### Calculated entropy at 298 K and linear thermal expansion coefficient at 300 K, crystals that contain indium

The table lists the entropy at 298 K and linear thermal expansion coefficient at 300 K of 17 crystals that contain indium. All values were calculated with PBEsol in Quantum ESPRESSO.

| crystal | entropy at 298 K (J/(K·mol of atoms)) | linear thermal expansion at 300 K (×10⁻⁶/K) |
|---|---|---|
| InTe (Immm) | 49.69 | 22.2 |
| MgInAg2 (Heusler) | 43.60 | 22.6 |
| In3BAs4 (P-43m) | 34.50 | 5.6 |
| Al3InAs4 (P-43m) | 30.45 | 4.3 |
| ScInN2 (R3m) | 19.62 | 3.6 |
| GaInN2 (R3m) | 19.71 | 4.3 |
| ScInN2 (P3m1) | 20.15 | 3.1 |
| InCuO2 (P6_3/mmc) | 24.60 | 3.8 |
| Al3InSb4 (P-43m) | 35.94 | 4.4 |
| In2AsN (P-4m2) | 32.77 | 4.8 |
| InBAs2 (P-4m2) | 29.21 | 5.5 |
| InP (rock salt) | 36.94 | 16.1 |
| InB2N3 (P3m1) | 11.25 | 6.7 |
| Al3InP4 (P-43m) | 23.89 | 3.3 |
| Zr3InN4 (Pm-3m) | 21.58 | 7.6 |
| ZrInCu2 (Heusler) | 37.30 | 11.8 |
| La3InN (Pm-3m) | 41.42 | 8.4 |

- In most pairs of crystals, the one with the higher entropy at 298 K also had the larger linear thermal expansion coefficient at 300 K.
- InCuO2 and InB2N3 did not fit this. The entropy at 298 K of InCuO2 was higher (24.60 J/(K·mol of atoms) against 11.25 J/(K·mol of atoms)), but its linear thermal expansion coefficient at 300 K, 3.8 ×10⁻⁶/K, was smaller than the 6.7 ×10⁻⁶/K of InB2N3.
- Along Al3InP4 3.3 ×10⁻⁶/K, Al3InAs4 4.3 ×10⁻⁶/K, Al3InSb4 4.4 ×10⁻⁶/K, one element moved down its group while the others stayed the same, and each step raised the linear thermal expansion coefficient at 300 K.
- At the two ends of the range of linear thermal expansion coefficient at 300 K stood MgInAg2 with 22.6 ×10⁻⁶/K and ScInN2 (P3m1) with 3.1 ×10⁻⁶/K.